# The density of states near the Fermi level, maximum zone-centre phonon frequency without LO shift and minimum optical phonon frequency of crystals of three elements

The table below gives the density of states near the Fermi level, maximum zone-centre phonon frequency without LO shift and minimum optical phonon frequency of 18 crystals of three elements, calculated with r2SCAN in the unnamed plane-wave code.

```
crystal	DOS within 0.2 eV of the Fermi level (states/eV per atom)	max. phonon at Γ, no LO shift (cm⁻¹)	min. optical phonon at Γ (cm⁻¹)
CuAgSn2 (P-3m1)	0.33	190.58	90
Cu2RhIr (P3m1)	0.90	251.89	79
Mo2AsP (P-6m2)	0.41	414.63	192
KTiS2 (P-3m1)	0.73	387.88	112
TaSnS2 (P6_3/mmc)	0.30	389.09	18
Cu3SbSe4 (I-42m)	0.26	205.02	60
HfSi4Ge5 (I-4m2)	0.16	395.93	13
Ir2CS (P6_3/mmc)	0.54	383.59	-327
Ta2VC3 (Immm)	0.42	703.57	132
TaWC2 (P-3m1)	0.44	657.67	130
CdGeSe2 (P4/mmm)	0.07	153.91	-124
Ge2SnPb (Pmm2)	0.15	224.83	36
MoSiGe (I4mm)	0.08	366.10	198
Ta2WN3 (P-6)	0.36	664.58	138
Al5Co4Pt (P4/mmm)	0.30	422.87	63
CoNiSi4 (P4/mmm)	0.17	437.64	194
TiTaW2 (Cmm2)	1.10	220.19	72
TiMoC (P3m1)	0.45	659.35	175
```

If you look for a link between maximum zone-centre phonon frequency without LO shift and density of states near the Fermi level in these data, you will not find a clear one. It helps to group the crystals. Those that contain titanium, 3 in all, have a mean density of states near the Fermi level of 0.76 states/eV per atom, while the others come to 0.33 states/eV per atom.

Whenever the phonon table shows a negative frequency, keep in mind that it is really an imaginary one. Its presence means that this form of the structure is not stable.